The table below lists the mean nearest-neighbour distance, minimum optical phonon frequency, formation energy and maximum zone-centre phonon frequency without LO shift of 7 crystals that contain silver, calculated with MACE-MPA-0 in MACE 0.3.16.

```json
[
  {"crystal": "LiAgSO4 (P6_3)", "mean nearest-neighbour distance (Å)": 1.718, "min. optical phonon at Γ (cm⁻¹)": -104.61, "formation energy (eV/atom)": -1.4948, "max. phonon at Γ, no LO shift (cm⁻¹)": 1122.67},
  {"crystal": "InAgSe2 (P3m1)", "mean nearest-neighbour distance (Å)": 2.617, "min. optical phonon at Γ (cm⁻¹)": 27.86, "formation energy (eV/atom)": -0.3652, "max. phonon at Γ, no LO shift (cm⁻¹)": 203.42},
  {"crystal": "Al4Ag3 (R3m)", "mean nearest-neighbour distance (Å)": 2.775, "min. optical phonon at Γ (cm⁻¹)": 39.23, "formation energy (eV/atom)": -0.0381, "max. phonon at Γ, no LO shift (cm⁻¹)": 257.64},
  {"crystal": "Al2NiAg (R-3m)", "mean nearest-neighbour distance (Å)": 2.564, "min. optical phonon at Γ (cm⁻¹)": 59.62, "formation energy (eV/atom)": -0.2076, "max. phonon at Γ, no LO shift (cm⁻¹)": 269.54},
  {"crystal": "Ni2AgSn (Pmm2)", "mean nearest-neighbour distance (Å)": 2.680, "min. optical phonon at Γ (cm⁻¹)": 68.79, "formation energy (eV/atom)": 0.0122, "max. phonon at Γ, no LO shift (cm⁻¹)": 204.29},
  {"crystal": "CoNi2AgGe4 (Pm)", "mean nearest-neighbour distance (Å)": 2.391, "min. optical phonon at Γ (cm⁻¹)": 77.45, "formation energy (eV/atom)": -0.1054, "max. phonon at Γ, no LO shift (cm⁻¹)": 256.03},
  {"crystal": "AgRu3 (P4/mmm)", "mean nearest-neighbour distance (Å)": 2.676, "min. optical phonon at Γ (cm⁻¹)": 86.90, "formation energy (eV/atom)": 0.3577, "max. phonon at Γ, no LO shift (cm⁻¹)": 157.08}
]
```

The formation energy and the mean nearest-neighbour distance broadly follow each other in this table: where one is higher, the other is mostly larger. Against the tendency, the mean nearest-neighbour distance of CoNi2AgGe4 is smaller than that of InAgSe2 (2.391 Å against 2.617 Å), even though CoNi2AgGe4 has the higher formation energy (-0.1054 eV/atom against -0.3652 eV/atom). Likewise, AgRu3 has a higher formation energy than Al4Ag3, at 0.3577 eV/atom compared with -0.0381 eV/atom, and still its mean nearest-neighbour distance is smaller, with 2.676 Å for AgRu3 against 2.775 Å for Al4Ag3. At the top of the range in mean nearest-neighbour distance sits Al4Ag3 with 2.775 Å, and at the bottom LiAgSO4 with 1.718 Å.

By convention, the table lists imaginary phonon frequencies as negative numbers. If any appear, the structure in its present form is not stable.